## Volume per atom and density of crystals that contain chlorine: calculated values

Using UPET and PET-MAD-S 1.6, we determined the volume per atom and density of 8 crystals that contain chlorine. The table summarizes these results. The mean atomic mass in the table was obtained directly from the formula and not from the calculations.

```
crystal,structure,volume per atom (Å³),density (g/cm³),mean atomic mass (u)
BaHfCCl,R3m,20.6,7.31,91
PbClF,P4/nmm,20.5,7.06,87
Ag4Br3Cl,Pm-3m,23.6,6.21,88
Cu4BrCl3,P4/mmm,16.8,5.43,55
InCdS2Cl,P2/m,24.0,4.52,65
LaYBr3Cl3,P-6,27.4,4.35,72
Mg2AlTlCl8,Cmmm,27.3,2.86,47
K4Br3Cl,Pm-3m,34.9,2.56,54
```

Among these crystals, the volume per atom was largest for K4Br3Cl, with 34.9 Å³, and smallest for Cu4BrCl3, with 16.8 Å³. In general, a higher density went together with a smaller volume per atom, although not in every case. The tendency did not hold for BaHfCCl compared with Cu4BrCl3: with a higher density (7.31 g/cm³ against 5.43 g/cm³), BaHfCCl had a larger volume per atom, 20.6 Å³ against 16.8 Å³. BaHfCCl occupied more volume per atom than Cu4BrCl3 but was nevertheless denser. The reason was the mean atomic mass, which was 91 u for BaHfCCl and 55 u for Cu4BrCl3. Density being mean atomic mass over volume per atom, the heavier atoms outweighed the larger volume.